Computed density of states near the Fermi level and formation energy of crystals of space group P2_1

Calculations with PBEsol in Quantum ESPRESSO were carried out for 16 crystals of space group P2_1. The table lists the resulting density of states near the Fermi level and formation energy. No calculation was needed for the mean atomic mass, which followed from the formula.

```
crystal   DOS within 0.2 eV of the Fermi level (states/eV per atom)  mean atomic mass (u)  formation energy (eV/atom)
CoMoGe2                                                       0.856                  75.0                       -0.15
GaFe2P                                                        0.804                  53.1                       -0.38
GaRu2Bi                                                       0.783                 120.2                        0.18
FeMoSi2                                                       0.773                  52.0                       -0.42
Al2CoNi                                                       0.764                  42.9                       -0.51
FeCoSn2                                                       0.701                  88.0                        0.10
RuMoGe2                                                       0.650                  85.6                       -0.23
MnAlFeAs                                                      0.602                  53.2                       -0.24
CoPdGe2                                                       0.505                  77.7                       -0.26
CoRuSiGe                                                      0.481                  65.2                       -0.45
CoNiSiGe                                                      0.447                  54.6                       -0.40
CoNiSi2                                                       0.402                  43.4                       -0.61
Ni2SiGe                                                       0.368                  54.5                       -0.33
NiPdSi2                                                       0.308                  55.3                       -0.42
Pd2SiGe                                                       0.294                  78.4                       -0.43
ZnBeHg2                                                       0.276                 118.9                        0.21
```

Sorting the entries by density of states near the Fermi level did not bring any order into the formation energy.